### Crystals that contain scandium: mean nearest-neighbour distance and density of states near the Fermi level

Calculations with TPSS in VASP gave the mean nearest-neighbour distance and density of states near the Fermi level of 6 crystals that contain scandium. The table shows the results. The mean atomic mass is set by the formula of each crystal. The calculations do not affect it.

| crystal | mean nearest-neighbour distance (Å) | DOS within 0.2 eV of the Fermi level (states/eV per atom) | mean atomic mass (u) |
|---|---|---|---|
| ScAg (CsCl type) | 2.9529 | 0.8 | 76.4 |
| Sc6O (P-31m) | 2.2407 | 1.5 | 40.8 |
| ScS (rock salt) | 2.6056 | 0.5 | 38.5 |
| ScP (rock salt) | 2.6564 | 0.1 | 38.0 |
| ScN (rock salt) | 2.2563 | 0.0 | 29.5 |
| Sc4CN3 (Pm-3m) | 2.2772 | 0.2 | 29.2 |

The density of states near the Fermi level and the mean atomic mass tend to rise together. A higher density of states near the Fermi level usually goes with a higher mean atomic mass. Sc6O and ScAg break the pattern. The density of states near the Fermi level is 1.5 states/eV per atom for Sc6O and 0.8 states/eV per atom for ScAg. The mean atomic mass is 40.8 u for Sc6O and 76.4 u for ScAg, so that of Sc6O is lower. The lowest density of states near the Fermi level belongs to ScN (0.0 states/eV per atom). The highest belongs to Sc6O (1.5 states/eV per atom).